**A comparison of estimated Vickers hardness and longitudinal speed of sound in crystals of space group P-4m2**

For this report, 7 crystals of space group P-4m2 were studied. Their estimated Vickers hardness and longitudinal speed of sound, as calculated with PBE in GPAW 26.7.0, are shown in the table.

| crystal | estimated Vickers hardness (GPa) | longitudinal speed of sound (km/s) |
|---|---|---|
| AlGaIn2Sb4 | 3.5 | 3.769 |
| Ga2SbAs | 4.9 | 4.308 |
| Al2SbAs | 5.1 | 5.117 |
| Al2SbP | 5.5 | 5.718 |
| Si7Sn | 8.1 | 7.142 |
| Si3C | 12.1 | 9.255 |
| GeC3 | 33.5 | 10.333 |

Looking at the longitudinal speed of sound, the two ends of the range are GeC3 with 10.333 km/s and AlGaIn2Sb4 with 3.769 km/s. In this table, the ranking by estimated Vickers hardness and the ranking by longitudinal speed of sound are identical. For the crystals that contain antimony, 4 in total, the mean longitudinal speed of sound is 4.728 km/s. For the rest it is 8.910 km/s.